We calculate the bulk moduli of 16 crystals of two elements. We use PBEsol and run the calculations in the unnamed code. The table below shows the results. The formula fixes the mean atomic mass. The calculations do not produce it.

```
crystal,bulk modulus (GPa),mean atomic mass (u)
Be2C (antifluorite),206,10.0
Na2O (antifluorite),48,20.7
MgCu2 (Fd-3m),106,50.5
TaO3 (Pm-3m),195,57.2
Pd2Al3 (P-3m1),140,58.8
ScAs (rock salt),93,59.9
MoSi (P-6m2),207,62.0
AlPd (P2_13),166,66.7
Zr2Si (I4/mcm),134,70.2
TaC (rock salt),344,96.5
PbS (Cmcm),37,119.6
TaRu3 (P6_3/mmc),302,121.0
In2Te3 (R-3m),43,122.5
WIr (Pmma),363,188.0
HfPt3 (Pm-3m),258,190.9
Au2Bi (Fd-3m),123,201.0
```

We find no clear link between the mean atomic mass and the bulk modulus in these crystals. Group the crystals. Those that contain tantalum (3 of them) average 280 GPa in bulk modulus. The remaining ones average 148 GPa. The mean atomic mass of PbS is 119.6 u. The mean atomic mass of TaRu3 is 121.0 u, nearly the same. Yet the bulk modulus is 37 GPa for PbS and 302 GPa for TaRu3.